This file holds ionisation energy, mean nearest-neighbour distance and band gap for 12 films that contain oxygen. The values come from revPBE calculations run in SIESTA 5.4.2.

| crystal | crystal structure | film | ionisation energy (eV) | mean nearest-neighbour distance (Å) | band gap (eV) |
|---|---|---|---|---|---|
| Ta2O5(010) | Pmmn | 19.7 Å | 5.22 | 1.92 | 1.103 |
| YTaO4(100) | I-4m2 | 4.0 Å | 6.65 | 1.97 | 4.343 |
| TiO2(110) | C2/m | 10.7 Å | 7.09 | 1.84 | 2.725 |
| NaBiO2(001) | C2/c | 7.2 Å | 3.96 | 2.28 | 1.336 |
| Ag2O(111) | – | 8 Å, O at the surface | 5.22 | 2.11 | 0.669 |
| HfO2(100) | P4_2/nmc | 3.6 Å | 6.08 | 2.00 | 3.993 |
| In2O3(0001) | R-3c | 7.4 Å | 6.77 | 2.12 | 1.605 |
| Ag6SO2(111) | – | 8 Å, S at the surface | 5.39 | 2.17 | 0.935 |
| Ag6SeO2(111) | – | 8 Å, Se at the surface | 5.24 | 2.18 | 0.881 |
| TiSnO4(010) | – | 10 Å, O at the surface | 6.98 | 1.99 | 1.358 |
| Nb2O5(100) | C2/m | 12.9 Å | 5.52 | 1.87 | 1.379 |
| HfGeO4(10-10) | P6_3mc | 5.2 Å | 5.43 | 1.81 | 1.237 |

The ionisation energy is highest for TiO2(110) and lowest for NaBiO2(001). The values are 7.09 eV and 3.96 eV. In most cases, the band gap is larger where the ionisation energy is higher. This is a tendency, not a rule. Ag6SO2(111) is an exception. Its ionisation energy is higher than that of NaBiO2(001) (5.39 eV against 3.96 eV). Yet its band gap is smaller: 0.935 eV against 1.336 eV.